Here are 8 films with (100) faces with their minimum direct gap, surface energy and mean nearest-neighbour distance, all calculated with r2SCAN in GPAW.

| crystal | crystal structure | film | minimum direct gap (eV) | surface energy (J/m²) | mean nearest-neighbour distance (Å) |
|---|---|---|---|---|---|
| HfO2(100) | P4_2/nmc | 8.9 Å | 3.793 | 1.748 | 2.0545 |
| GaB2As3(100) | Imm2 | 5.4 Å | 0.605 | 1.022 | 2.1200 |
| Al2GaAs3(100) | Imm2 | 12.1 Å | 1.676 | 0.816 | 2.4407 |
| Cd2SeS(100) | Pmn2_1 | 4.2 Å | 2.366 | 0.347 | 2.4941 |
| Cd2TeSe(100) | P4/nmm | 4.2 Å | 0.971 | 0.309 | 2.6802 |
| Sc2GeTe4(100) | I-4m2 | 5.9 Å | 1.383 | 0.200 | 2.7711 |
| Ga2Te5(100) | I4/m | 11.8 Å | 1.344 | 0.199 | 2.6618 |
| InCl(100) | Cmcm | 8.6 Å | 1.952 | 0.149 | 2.8114 |

Of all the crystals here, InCl(100) comes out with the largest mean nearest-neighbour distance (2.8114 Å), while HfO2(100) has the smallest (2.0545 Å). On the whole, the mean nearest-neighbour distance falls as the surface energy rises: where the surface energy is higher, the mean nearest-neighbour distance tends to be smaller. Cd2TeSe(100) and Ga2Te5(100) go against this: Cd2TeSe(100) has the higher surface energy (0.309 J/m² against 0.199 J/m²), yet its mean nearest-neighbour distance is larger, 2.6802 Å against 2.6618 Å.